For 15 crystals that contain germanium, the density, bulk modulus and mean nearest-neighbour distance were calculated with SevenNet-0 using SevenNet. The results are given in the table.

| crystal | structure | density (g/cm³) | bulk modulus (GPa) | mean nearest-neighbour distance (Å) |
|---|---|---|---|---|
| Si2GeSnO8 | P2/m | 5.403 | 243 | 1.84 |
| SiGe4SnN8 | R3m | 6.201 | 216 | 1.92 |
| Co3Pd3Si2Ge | P-6 | 8.897 | 184 | 2.38 |
| VSiGe | I4mm | 6.107 | 170 | 2.61 |
| CoNiSiGe | P2_1/m | 7.205 | 144 | 2.32 |
| MgGeSnO5 | Amm2 | 4.980 | 144 | 1.96 |
| Li2CoGeO4 | P2/m | 4.716 | 110 | 2.00 |
| Sr4GeSnO8 | C2/m | 5.533 | 107 | 2.11 |
| Sc2Al2GeC2 | R3m | 3.502 | 105 | 2.20 |
| SiGeSnO6 | Cc | 4.429 | 81 | 1.73 |
| SiGe | Pmm2 | 3.829 | 71 | 2.40 |
| Ge3Te2Se | I4/mmm | 5.908 | 56 | 2.87 |
| Ga2GeSe | I-42d | 4.915 | 37 | 2.49 |
| Na4GeO3 | Cc | 2.826 | 33 | 2.10 |
| CsRbGeF6 | F-43m | 3.696 | 15 | 2.14 |

For most pairs of crystals in the table, the one with the higher bulk modulus also has the higher density. Although the bulk modulus of Li2CoGeO4 (110 GPa) is higher than that of Ge3Te2Se (56 GPa), the density of Li2CoGeO4 (4.716 g/cm³) is lower than that of Ge3Te2Se (5.908 g/cm³). A further exception is Si2GeSnO8: its bulk modulus of 243 GPa is higher than that of CoNiSiGe (144 GPa), yet its density of 5.403 g/cm³ is lower than that of CoNiSiGe (7.205 g/cm³). The 7 crystals that contain silicon have a mean bulk modulus of 158 GPa, compared with 76 GPa for the others. Among the listed crystals, the bulk modulus is highest for Si2GeSnO8 (243 GPa) and lowest for CsRbGeF6 (15 GPa).